## Films that contain magnesium: electron affinity and minimum direct gap

14 films that contain magnesium, electron affinity and minimum direct gap. All values calculated with HSE06@PBE in GPAW. Structures: relaxed with r2SCAN prior to these calculations.

```
crystal	crystal structure	film	electron affinity (eV)	minimum direct gap (eV)
MgZn2O3(010)	Imm2	19.4 Å	4.3	3.33
MgGeN2(11-20)	R3m	4.8 Å	4.2	1.86
MgCd2S3(010)	Imm2	12.2 Å	4.0	2.94
MgHfIn2O6(11-20)	P-3m1	3.5 Å	3.7	3.59
MgTe2(110)	Pa-3	12.4 Å	3.6	1.69
MgInBr3(001)	Pnma	22.7 Å	3.5	2.96
MgCdHgTe3(010)	Imm2	4.6 Å	3.4	2.38
MgPbSeS(11-20)	P-6m2	3.9 Å	3.1	2.75
MgTe(10-10)	P6_422	6.5 Å	3.1	2.96
Sr2MgWO6(100)	I4/m	8.2 Å	2.9	3.72
LiMgAs(110)	half-Heusler	8.8 Å	2.8	2.16
MgSiO3(001)	C2/c	7.4 Å	2.3	5.13
KMgBi(100)	P4/nmm	4.9 Å	2.1	1.20
NaMgF3(001)	Pnma	8.0 Å	1.8	8.04
```

The data show no clear dependence of electron affinity on minimum direct gap. The electron affinity of MgZn2O3(010), 4.3 eV, is the largest in the table. That of NaMgF3(001), 1.8 eV, is the smallest.